## Calculated density of states near the Fermi level, defect formation energy and maximum shift of a host atom of lithium vacancies

For 6 lithium vacancies I computed the density of states near the Fermi level, defect formation energy and maximum shift of a host atom with r2SCAN. The calculations were carried out in GPAW 26.7.0, and the table summarizes the results.

```json
[
  {"crystal": "Li3In", "crystal structure": "I4/mmm", "defect": "Li vacancy (site 1 of 2), cell of 31 atoms", "DOS within 0.4 eV of the Fermi level (states/eV per atom)": 0.373, "defect formation energy (eV)": 1.07, "max. shift of a host atom (Å)": 0.14},
  {"crystal": "LiPd2Ge", "crystal structure": "Heusler", "defect": "Li vacancy, cell of 31 atoms", "DOS within 0.4 eV of the Fermi level (states/eV per atom)": 0.459, "defect formation energy (eV)": 1.17, "max. shift of a host atom (Å)": 0.05},
  {"crystal": "Li2GaRh", "crystal structure": "F-43m", "defect": "Li vacancy (next to 4 Ga and 4 Li), cell of 31 atoms", "DOS within 0.4 eV of the Fermi level (states/eV per atom)": 0.319, "defect formation energy (eV)": 0.98, "max. shift of a host atom (Å)": 0.21},
  {"crystal": "Li3Pb", "crystal structure": "Fm-3m", "defect": "Li vacancy (next to 8 Li), cell of 31 atoms", "DOS within 0.4 eV of the Fermi level (states/eV per atom)": 0.339, "defect formation energy (eV)": 0.57, "max. shift of a host atom (Å)": 0.13},
  {"crystal": "Li2Si", "crystal structure": "R-3m", "defect": "Li vacancy (11-fold site), cell of 23 atoms", "DOS within 0.4 eV of the Fermi level (states/eV per atom)": 0.173, "defect formation energy (eV)": 0.82, "max. shift of a host atom (Å)": 0.34},
  {"crystal": "Li", "crystal structure": "bcc", "defect": "Li vacancy, cell of 31 atoms", "DOS within 0.4 eV of the Fermi level (states/eV per atom)": 0.443, "defect formation energy (eV)": 0.49, "max. shift of a host atom (Å)": 0.19}
]
```

As a rule, though not without exception, a crystal with a higher density of states near the Fermi level has a smaller maximum shift of a host atom here. An exception is the Li vacancy in Li: its density of states near the Fermi level of 0.443 states/eV per atom is higher than that of the Li vacancy in Li3Pb (0.339 states/eV per atom), but its maximum shift of a host atom is larger, 0.19 Å compared with 0.13 Å. In this set, the maximum shift of a host atom is largest for the Li vacancy in Li2Si and smallest for the Li vacancy in LiPd2Ge, at 0.34 Å and 0.05 Å respectively. Each defect is treated as neutral, and atoms exchanged in forming it are referred to the pure elements.